**Table of maximum gap near the Fermi level and maximum atomic spin moment for point defects in crystals that contain selenium**

This table lists the maximum gap near the Fermi level and maximum atomic spin moment of 6 point defects in crystals that contain selenium, calculated with LDA in GPAW 26.7.0. All geometries were relaxed with PBE+D3(BJ) first, and the values here were calculated on those.

\begin{tabular}{lrrrr}
\hline
crystal & crystal structure & defect & max. gap near the Fermi level (eV) & max. spin moment of an atom (μB) \\
\hline
ZrSe2 & CdI2 type & Se vacancy, cell of 26 atoms & 0.447 & 0.000 \\
W2Se3S & P3m1 & Se-on-W antisite (next to 6 Se), cell of 24 atoms & 0.272 & 0.001 \\
Al2SeS & P-6m2 & P-doped, cell of 72 atoms & 0.747 & 0.119 \\
Sn3SeS5 & P3m1 & As-doped, cell of 36 atoms & 0.401 & 0.162 \\
Se2S7 & P1 & 25\% As & 0.777 & 0.212 \\
SeO2 & Pmc2\_1 & P-doped, cell of 24 atoms & 0.971 & 0.235 \\
\hline
\end{tabular}

Crystals with a larger maximum atomic spin moment tend to have a larger maximum gap near the Fermi level as well. Not every pair fits. The maximum atomic spin moment of the Se-on-W antisite in W2Se3S is larger than that of the Se vacancy in ZrSe2 (0.001 μB against 0.000 μB), and still the maximum gap near the Fermi level of the Se-on-W antisite in W2Se3S is smaller (0.272 eV against 0.447 eV). The largest maximum atomic spin moment in the table belongs to P-doped SeO2, at 0.235 μB, and the smallest maximum atomic spin moment belongs to the Se vacancy in ZrSe2, at 0.000 μB.